For 14 films with (110) faces that contain aluminium, we calculated the density of states near the Fermi level and mean nearest-neighbour distance with LDA, running CP2K. Here is what came out.

| crystal | crystal structure | film | DOS within 0.2 eV of the Fermi level (states/eV per atom) | mean nearest-neighbour distance (Å) |
|---|---|---|---|---|
| Ti2AlMo(110) | Heusler | 11.1 Å | 0.94 | 2.63 |
| AlNi(110) | CsCl type | 4.0 Å | 0.66 | 2.42 |
| Al5Co2(110) | – | 10 Å, Co at the surface | 0.64 | 2.37 |
| TiAl4(110) | C2/m | 9.0 Å | 0.64 | 2.64 |
| ZrAlC2(110) | P4/mmm | 11.4 Å | 0.60 | 2.16 |
| Al2Ni3Cu(110) | – | 12 Å, Cu at the surface | 0.52 | 2.38 |
| YAl(110) | CsCl type | 12.6 Å | 0.51 | 3.04 |
| Al(110) | – | 10 Å, Al at the surface | 0.50 | 2.74 |
| Al5Ni2(110) | – | 10 Å, Ni at the surface | 0.49 | 2.37 |
| AlCo(110) | CsCl type | 12.0 Å | 0.48 | 2.38 |
| AlSb(110) | Cmcm | 12.5 Å | 0.44 | 2.71 |
| Al2Ni3Si(110) | – | 12 Å, Si at the surface | 0.40 | 2.39 |
| Al4Cu(110) | Immm | 9.0 Å | 0.38 | 2.64 |
| Al5Cu2(110) | – | 10 Å, Cu at the surface | 0.32 | 2.46 |

The density of states near the Fermi level is highest for Ti2AlMo(110) and lowest for Al5Cu2(110), with values of 0.94 states/eV per atom and 0.32 states/eV per atom. Put side by side, the mean nearest-neighbour distance and density of states near the Fermi level values show no clear pattern.